Crystals that contain indium: band gap and effective hole mass

For 9 crystals that contain indium, we calculated the band gap and effective hole mass with PBEsol as implemented in VASP.

```
crystal	band gap (eV)	hole mass (mₑ)
TaInBiSbO8 (Cm)	2.09	2.3
Rb2ScInF6 (Fm-3m)	3.63	1.1
InGaZnO4 (R3m)	1.16	1.0
In3SbS3 (R3c)	0.94	0.7
ScGa3In2N6 (P3m1)	0.67	0.5
Al5In2AsP6 (Cm)	1.38	0.4
NaInICl (P4/mmm)	0.81	0.1
GaIn4P5 (R3m)	0.47	0.1
AlGaIn4As2P4 (C222)	0.64	0.1
```

Crystals with a larger band gap tend to have a larger effective hole mass as well. The tendency does not hold for Al5In2AsP6 and In3SbS3. Although Al5In2AsP6 has a larger band gap, 1.38 eV compared with 0.94 eV, its effective hole mass of 0.4 mₑ is smaller than the 0.7 mₑ of In3SbS3. Of all crystals listed, Rb2ScInF6 has the largest band gap (3.63 eV), while GaIn4P5 has the smallest band gap (0.47 eV).